**Computed formation energy, transverse speed of sound and longitudinal speed of sound for crystals that contain lithium**

The table lists the formation energy, transverse speed of sound and longitudinal speed of sound of 8 crystals that contain lithium, calculated with MACE-MPA-0 in MACE. Such calculations leave open whether all of these crystals can be made. Several are so far only on paper.

| crystal | structure | formation energy (eV/atom) | transverse speed of sound (km/s) | longitudinal speed of sound (km/s) |
|---|---|---|---|---|
| Li2O | antifluorite | -1.9117 | 5.42 | 9.1 |
| Li3Al2GaO6 | P31m | -2.4165 | 3.90 | 7.1 |
| Li2TiAl | Heusler | 0.0941 | 4.55 | 7.0 |
| Li5ZrAs2N | P4/mmm | -0.7591 | 3.40 | 5.8 |
| LiHf2BiO6 | Fm-3m | -2.6479 | 2.92 | 5.7 |
| Li2YScS4 | C2/m | -1.8088 | 3.14 | 5.4 |
| CaLiCu4 | Cmmm | -0.1214 | 2.34 | 4.2 |
| BaLiAgGeSe4 | I-4 | -0.9414 | 1.73 | 3.3 |

The highest transverse speed of sound in the table belongs to Li2O (5.42 km/s), the lowest transverse speed of sound to BaLiAgGeSe4 (1.73 km/s). Across the table, a higher transverse speed of sound and a higher longitudinal speed of sound generally occur together. The trend does not hold for Li2TiAl and Li3Al2GaO6, among others: Li2TiAl has the higher transverse speed of sound of the two (4.55 km/s against 3.90 km/s) but a lower longitudinal speed of sound (7.0 km/s against 7.1 km/s). The 3 crystals that contain oxygen have a mean transverse speed of sound of 4.08 km/s, the others one of 3.03 km/s.